Computed density of states near the Fermi level, work function and surface energy of selected films that contain sodium

For 10 films that contain sodium, the density of states near the Fermi level, work function and surface energy were calculated with PBE using the unnamed plane-wave code, and the results are collected in the table below.

```json
[
  {"crystal": "Na2Zn(101)", "crystal structure": "I4/mcm", "film": "11.2 Å", "DOS within 0.2 eV of the Fermi level (states/eV per atom)": 0.49, "work function (eV)": 2.73, "surface energy (J/m²)": 0.28},
  {"crystal": "NaY2ScS4(010)", "crystal structure": "C2/m", "film": "7.7 Å", "DOS within 0.2 eV of the Fermi level (states/eV per atom)": 0.46, "work function (eV)": 2.83, "surface energy (J/m²)": 0.92},
  {"crystal": "NaLaNi2O4(010)", "crystal structure": "Amm2", "film": "9.1 Å", "DOS within 0.2 eV of the Fermi level (states/eV per atom)": 0.35, "work function (eV)": 3.01, "surface energy (J/m²)": 0.77},
  {"crystal": "Na2CdPb(110)", "crystal structure": "F-43m", "film": "8.0 Å", "DOS within 0.2 eV of the Fermi level (states/eV per atom)": 0.51, "work function (eV)": 3.17, "surface energy (J/m²)": 0.35},
  {"crystal": "NaFeO2(11-20)", "crystal structure": "R-3m", "film": "4.6 Å", "DOS within 0.2 eV of the Fermi level (states/eV per atom)": 0.36, "work function (eV)": 3.30, "surface energy (J/m²)": 0.66},
  {"crystal": "NaBi(101)", "crystal structure": "P4/mmm", "film": "14.1 Å", "DOS within 0.2 eV of the Fermi level (states/eV per atom)": 0.39, "work function (eV)": 3.38, "surface energy (J/m²)": 0.26},
  {"crystal": "NaHg2(11-20)", "crystal structure": "P6/mmm", "film": "10.3 Å", "DOS within 0.2 eV of the Fermi level (states/eV per atom)": 0.39, "work function (eV)": 3.62, "surface energy (J/m²)": 0.31},
  {"crystal": "Na2Au2GePb(010)", "crystal structure": "Cm", "film": "6.9 Å", "DOS within 0.2 eV of the Fermi level (states/eV per atom)": 0.41, "work function (eV)": 3.74, "surface energy (J/m²)": 0.49},
  {"crystal": "NaCu4Sb2(11-20)", "crystal structure": "R-3m", "film": "8.6 Å", "DOS within 0.2 eV of the Fermi level (states/eV per atom)": 0.42, "work function (eV)": 4.15, "surface energy (J/m²)": 0.61},
  {"crystal": "NaCr2S4(110)", "crystal structure": "P2/m", "film": "6.0 Å", "DOS within 0.2 eV of the Fermi level (states/eV per atom)": 0.40, "work function (eV)": 4.82, "surface energy (J/m²)": 0.40}
]
```

The density of states near the Fermi level and the work function do not appear to be related in any clear way for these crystals.